Calculated data: gap between filled and empty levels and defect formation energy of 13 point defects in crystals that contain lutetium. Method: PBEsol. Program: VASP 6.6.1.

```
crystal	crystal structure	defect	gap between filled and empty levels (eV)	defect formation energy (eV)
LuNbO4	P2/c	Nb vacancy, cell of 23 atoms	0.00	16.97
LuScNi2Sb2	R3m	Ni vacancy (next to 3 Lu, 4 Sb and 1 Sc), cell of 23 atoms	0.00	0.93
LuYTa2O8	C2	Ta interstitial, cell of 25 atoms	0.14	4.55
Lu2CdS4	spinel	S-on-Cd antisite, cell of 28 atoms	0.95	3.03
LuYSi2O7	C2	O interstitial, cell of 34 atoms	4.31	1.34
Lu4CdNi	F-43m	Cd vacancy, cell of 23 atoms	0.00	1.97
LaLuTa2O8	C2	La-on-Ta antisite (site 1 of 2), cell of 24 atoms	0.40	4.47
LuNiP	half-Heusler	Cu interstitial, cell of 25 atoms	0.00	1.82
LuNiSb	half-Heusler	Ni vacancy, cell of 23 atoms	0.00	0.88
LuY2ScO6	R3	Sc-on-Y antisite (site 1 of 2), cell of 30 atoms	4.17	0.31
LaLuY2O6	Pm	O vacancy (next to 2 La and 2 Y), cell of 29 atoms	0.66	6.72
Lu2TaNbO8	P2	Nb-on-Lu antisite (site 2 of 2), cell of 24 atoms	0.00	4.90
LaLuO3	P-3m1	O vacancy (12-fold site), cell of 29 atoms	0.95	6.31
```

The defect formation energy does not follow the gap between filled and empty levels in any clear way in these data. Split the table by whether the crystals contain nickel. The 4 that do have a mean defect formation energy of 1.40 eV. The others average 5.40 eV.

All defects are neutral. Energies refer to exchange of atoms with the pure elements.